## Formation energy, lattice parameter a and density of crystals of space group P3m1 that contain tin: calculated values

The table lists the formation energy, lattice parameter a and density of 14 crystals of space group P3m1 that contain tin, which I calculated with SCAN in VASP 6.6.1. The mean atomic mass requires no calculation beyond the formula itself.

| crystal | formation energy (eV/atom) | mean atomic mass (u) | a (Å) | density (g/cm³) |
|---|---|---|---|---|
| MgSnAs2 | -0.299 | 73.2 | 4.277 | 4.39 |
| Si3GeSn2 | 0.194 | 65.7 | 4.078 | 4.40 |
| Si3Sn2C | 0.400 | 55.6 | 3.879 | 4.41 |
| Si2Ge5Sn | 0.078 | 67.3 | 4.034 | 4.76 |
| Ge7Sn | 0.046 | 78.4 | 4.092 | 5.34 |
| Ge3Sn | 0.076 | 84.1 | 4.162 | 5.41 |
| GeSn2C | 0.675 | 80.5 | 3.936 | 6.06 |
| GeSn2Pb3 | 0.106 | 155.3 | 4.644 | 7.19 |
| HfSnSO | -1.556 | 86.3 | 3.281 | 7.65 |
| Y2MgAu2Sn | -0.927 | 119.1 | 4.570 | 8.60 |
| La2MgAu2Sn | -0.904 | 135.8 | 4.666 | 8.66 |
| Ta3GeSn2 | 0.391 | 142.1 | 4.423 | 10.60 |
| NiAuSnSb | -0.251 | 124.0 | 4.115 | 10.61 |
| InNiAuSn | -0.274 | 122.3 | 4.134 | 10.64 |

Of all entries, InNiAuSn shows the highest density, at 10.64 g/cm³, while the lowest density belongs to MgSnAs2, at 4.39 g/cm³. Most crystals with a higher density also have a higher mean atomic mass.

Compared with GeSn2Pb3, InNiAuSn has a higher density (10.64 g/cm³ against 7.19 g/cm³) and still a mean atomic mass that is lower (122.3 u against 155.3 u). Although the atoms of GeSn2Pb3 are heavier than those of InNiAuSn, GeSn2Pb3 has the lower density. This is because its volume per atom is larger (35.837 Å³ against 19.090 Å³). Taking the 4 crystals that contain gold separately, I get a mean density of 9.63 g/cm³. The other crystals average 6.02 g/cm³.

Whether every crystal here can be made is not something these calculations show. Some of them exist only on paper.